Here I collect 16 crystals of space group Cmmm together with their density and formation energy. All values come from my own MACE-MPA-0 calculations in MACE.

```
crystal     density (g/cm³)  formation energy (eV/atom)
La2LuAl3O9              7.0                       -3.40
BaCa2Ti3O9              4.6                       -3.22
TiTaO4                  7.1                       -3.02
Ca3ZnO4                 3.9                       -2.64
Sr3NbRu2O9              6.0                       -2.29
TiTaS4                  4.9                       -1.05
TiTaSe4                 6.3                       -0.80
PtRhO4                  9.0                       -0.78
BaNi2AsP                6.2                       -0.73
HgPt3O6                11.8                       -0.63
TaVCo6                 10.3                       -0.11
In3Ni2Ag                8.1                       -0.10
Mn3Ni4Pd                8.3                       -0.07
TaNbW4                 16.7                       -0.06
AgAu3                  16.1                       -0.04
Co3Rh                   9.7                        0.05
```

As a rough rule, the higher the formation energy, the higher the density, with some exceptions. I would point to TiTaS4 and La2LuAl3O9 as a case that goes against this. Although TiTaS4 has the higher formation energy (-1.05 eV/atom, compared with -3.40 eV/atom), its density (4.9 g/cm³) is lower than that of La2LuAl3O9 (7.0 g/cm³). At one end of the range in density stands TaNbW4 with 16.7 g/cm³, at the other Ca3ZnO4 with 3.9 g/cm³.